Computed maximum atomic spin moments for crystals of three elements

The table lists maximum atomic spin moments for 9 crystals of three elements, calculated with LDA+U in Quantum ESPRESSO. Before this step, each structure was relaxed with PBE. The mean atomic mass column comes from the chemical formula, not from the calculations.

\begin{tabular}{lrrr}
\hline
crystal & structure & mean atomic mass (u) & max. spin moment of an atom (μB) \\
\hline
TiBrCl & P4/nmm & 54 & 1.7 \\
MnCdTe2 & P-4m2 & 106 & 4.4 \\
MgMn3F8 & Immm & 28 & 4.2 \\
MnGeS2 & C2/m & 48 & 4.4 \\
MnAs2O6 & P-31m & 33 & 4.3 \\
CdCuF4 & I4/mcm & 42 & 0.8 \\
NiAs2O6 & P-31m & 34 & 1.8 \\
TiBrCl & Imma & 54 & 1.6 \\
CdCoTe2 & P-4m2 & 107 & 2.2 \\
\hline
\end{tabular}

MnCdTe2 and CdCoTe2 have nearly the same mean atomic mass (106 u, 107 u) but clearly different maximum atomic spin moment (4.4 μB, 2.2 μB). Within these crystals, mean atomic mass says little about maximum atomic spin moment. Mean maximum atomic spin moment: 4.3 μB for the 4 crystals that contain manganese, 1.6 μB for the rest.